Calculated band gaps of crystals of space group P6_3/mmc

For this exercise we computed the band gaps of 15 crystals of space group P6_3/mmc with GLLB-SC, using GPAW, and collected the results in the following table. The structures entering these calculations come from an earlier relaxation with r2SCAN. The mean atomic mass in the table is not a result of the calculations, since it follows directly from the chemical formula.

| crystal | band gap (eV) | mean atomic mass (u) |
|---|---|---|
| Si | 0.81 | 28.1 |
| Na3Sb | 1.88 | 47.7 |
| Rb3Sb | 1.89 | 94.5 |
| ScN | 1.90 | 29.5 |
| PbTe | 2.02 | 167.4 |
| YN | 2.38 | 51.5 |
| AlAgO2 | 2.62 | 41.7 |
| NaS | 2.81 | 27.5 |
| LiO | 4.40 | 11.5 |
| YCuO2 | 4.87 | 46.1 |
| PbClF | 5.69 | 87.2 |
| CsMgI3 | 5.79 | 107.6 |
| CsMgBr3 | 7.57 | 79.4 |
| CsMgCl3 | 9.43 | 52.7 |
| SiO2 | 10.16 | 20.0 |

For this set of crystals, the band gap neither rises nor falls in any recognisable way with the mean atomic mass. Of all the crystals here, SiO2 has the largest band gap (10.16 eV), while Si has the smallest (0.81 eV).